Results for crystals that contain nitrogen: mean nearest-neighbour distance and density

Calculated values of mean nearest-neighbour distance and density for 12 crystals that contain nitrogen are given below. All runs used PBEsol in the unnamed plane-wave code.

```
crystal,mean nearest-neighbour distance (Å),density (g/cm³)
YSc2BN4 (I4/mmm),1.87,4.52
Y2ScInN4 (R3m),2.33,6.26
Ga2SbN (P3m1),2.27,6.35
GaAgBrN (R3m),2.16,6.66
Ga2In5N7 (R3m),2.07,6.73
CuAgN (Cmce),1.94,7.78
Hf2Ti3VN6 (Cm),2.08,8.81
Zr3Hf2NbN6 (P3m1),2.24,9.79
HfMo2N (Cmmm),2.12,11.22
V3W4N7 (P3m1),2.11,12.49
Hf5N4 (R-3m),2.24,13.86
TaW2N3 (P-62m),2.19,15.97
```

No clear relation between the mean nearest-neighbour distance and the density was seen in this table.